Substitution energy and density of states near the Fermi level of vanadium-doped crystals

The table below contains 18 vanadium-doped crystals. For each of them it gives the substitution energy and density of states near the Fermi level, which were calculated with PBEsol using the unnamed plane-wave code.

| crystal | crystal structure | defect | substitution energy (eV) | DOS within 0.4 eV of the Fermi level (states/eV per atom) |
|---|---|---|---|---|
| Si5Ge4C | R3m | V-doped, cell of 30 atoms | 2.61 | 0.2 |
| TaNb3C4 | Pmm2 | V-doped, cell of 32 atoms | 0.62 | 0.2 |
| TaMoN | P4/nmm | V-doped, cell of 24 atoms | 0.46 | 0.3 |
| TiAl2W3C2 | P3m1 | V-doped, cell of 32 atoms | -1.34 | 0.5 |
| W2Si3Ge | Cmmm | V-doped, cell of 24 atoms | -0.41 | 0.2 |
| W | Pm-3n | V-doped, cell of 32 atoms | -0.13 | 0.4 |
| NbWS4 | – | V-doped, sheet, cell of 36 atoms | 0.55 | 0.4 |
| TaWS4 | – | V-doped, sheet, cell of 36 atoms | 0.53 | 0.4 |
| TaW2Si6 | C2/m | V-doped, cell of 45 atoms | -0.01 | 0.2 |
| TaNbN2 | P-6m2 | V-doped, cell of 36 atoms | 0.12 | 0.2 |
| TiMoN2 | C2/m | V-doped, cell of 32 atoms | -1.03 | 0.4 |
| AlRu | CsCl type | V-doped, cell of 32 atoms | 0.63 | 0.7 |
| MnO2 | rutile | V-doped, cell of 24 atoms | -2.32 | 0.2 |
| MoSi2 | I4/mmm | V-doped, cell of 27 atoms | 0.26 | 0.2 |
| ZrTi4N5 | I4/m | V-doped, cell of 40 atoms | 1.61 | 0.4 |
| ZrHfTi2Si8 | Cm | V-doped, cell of 24 atoms | 1.05 | 0.4 |
| Al5Mo | P6_322 | V-doped, cell of 36 atoms | 0.49 | 0.2 |
| PtMo3 | Pm-3n | V-doped, cell of 32 atoms | -0.43 | 1.0 |

Knowing the substitution energy of a crystal in this set does not tell you much about its density of states near the Fermi level. The substitution energy ranges from -2.32 eV for V-doped MnO2 to 2.61 eV for V-doped Si5Ge4C.

The defects are neutral, and their energies are for atoms exchanged with the pure elements.